**Results for crystals of space group P-6m2: volume per atom and density of states near the Fermi level**

This entry records volume per atom and density of states near the Fermi level of 7 crystals of space group P-6m2. The values were calculated with RPBE, using GPAW 26.7.0. The mean atomic mass was not calculated but followed from the formula.

| crystal | volume per atom (Å³) | DOS within 0.2 eV of the Fermi level (states/eV per atom) | mean atomic mass (u) |
|---|---|---|---|
| Al6CoAu | 16.4 | 0.6 | 52.2 |
| Ti4GaBiC2 | 15.3 | 0.5 | 61.8 |
| Al6CoRh | 15.2 | 0.2 | 40.5 |
| Cu2SnBi | 21.5 | 0.4 | 113.7 |
| Al6CoAg | 16.5 | 0.5 | 41.1 |
| Al6CoPt | 15.5 | 0.4 | 52.0 |
| Cu2AgSn | 19.2 | 0.4 | 88.4 |

Of the crystals listed, Cu2SnBi had the largest volume per atom, 21.5 Å³, and Al6CoRh the smallest volume per atom, 15.2 Å³. On the whole, a higher mean atomic mass went with a larger volume per atom in this table. Ti4GaBiC2 and Al6CoAg did not fit the tendency. Ti4GaBiC2 had the higher mean atomic mass, 61.8 u against 41.1 u, and still the smaller volume per atom, 15.3 Å³ against 16.5 Å³. Averaged over the 4 crystals that contain aluminium, the volume per atom was 15.9 Å³. For the rest it was 18.7 Å³.